**Maximum atomic spin moment, volume per atom and band gap of crystals that contain oxygen**

For 7 crystals that contain oxygen, we calculated the maximum atomic spin moment, volume per atom and band gap. The calculations used PBEsol and were carried out in GPAW 26.7.0. Unlike the other columns, the mean atomic mass is not a calculated value. It is read off the formula.

| crystal | mean atomic mass (u) | max. spin moment of an atom (μB) | volume per atom (Å³) | band gap (eV) |
|---|---|---|---|---|
| ZnFe5O8 (F-43m) | 34 | 3.3 | 9.48 | 0.000 |
| TiNbV2O8 (Cmm2) | 31 | 1.3 | 10.44 | 0.000 |
| MnSnO3 (R3c) | 44 | 4.2 | 11.72 | 0.000 |
| FeRuBi2O6 (R3) | 67 | 3.6 | 12.14 | 0.000 |
| CuSnO3 (C2/m) | 46 | 0.6 | 12.25 | 0.000 |
| Ba2MnWO6 (Fm-3m) | 61 | 4.2 | 13.61 | 0.000 |
| VSeO (Pmn2_1) | 49 | 1.2 | 14.53 | 0.000 |

The volume per atom and the mean atomic mass mostly move together. A larger volume per atom usually comes with a higher mean atomic mass. VSeO and FeRuBi2O6 break the pattern. The volume per atom of VSeO, 14.53 Å³, is larger than the 12.14 Å³ of FeRuBi2O6. Even so, its mean atomic mass is lower: 49 u against 67 u. FeRuBi2O6 and CuSnO3 have nearly the same volume per atom, 12.14 Å³ and 12.25 Å³. Their mean atomic mass differs clearly, 67 u against 46 u. Of all the crystals here, VSeO has the largest volume per atom, at 14.53 Å³. ZnFe5O8 has the smallest, at 9.48 Å³.